### Films that contain tantalum: density of states near the Fermi level and surface energy

The table holds the density of states near the Fermi level and surface energy of 14 films that contain tantalum. All values are my own calculations with PBEsol, run in Quantum ESPRESSO 7.5.

```
crystal        crystal structure   film  DOS within 0.2 eV of the Fermi level (states/eV per atom)  surface energy (J/m²)
Ta2AlGa(110)                Pmmm  4.6 Å                                                      0.761                  1.873
TaW3(110)                  Fm-3m  4.5 Å                                                      0.885                  3.329
Ti2TaAl3(110)               Pmmm  9.2 Å                                                      0.945                  1.972
TaNbCS(010)                 Imm2  9.5 Å                                                      0.530                  2.623
TiTaRu2(100)                Pmma  4.4 Å                                                      0.632                  2.418
TaRu3(111)            Cu3Au type  6.7 Å                                                      1.194                  2.721
Ta5MoC6(100)                C2/m  9.4 Å                                                      0.314                  3.479
TiTaNbC3(110)               I4mm  4.4 Å                                                      0.396                  1.995
HfTa2Si6(001)               C222  6.6 Å                                                      0.896                  2.597
TaNbMo2(110)             Heusler  9.0 Å                                                      0.916                  2.896
TaNbAl6(010)                C2/m  9.6 Å                                                      0.446                  2.189
Ta2Si3Ge(010)               Amm2  7.0 Å                                                      0.638                  2.284
TaVH(010)                     Cm  8.1 Å                                                      0.861                  2.882
TaAlNiRu(110)               P4mm  8.4 Å                                                      0.737                  2.158
```

Of all entries, Ta5MoC6(100) comes out with the highest surface energy (3.479 J/m²), while Ta2AlGa(110) has the lowest (1.873 J/m²). I see no clear relation between the density of states near the Fermi level and the surface energy in this table.

I get a mean surface energy of 2.048 J/m² for the 4 crystals that contain aluminium and 2.722 J/m² for the remaining ones. A similar density of states near the Fermi level does not mean a similar surface energy here: TaW3(110) has 0.885 states/eV per atom and 3.329 J/m², HfTa2Si6(001) has 0.896 states/eV per atom and 2.597 J/m².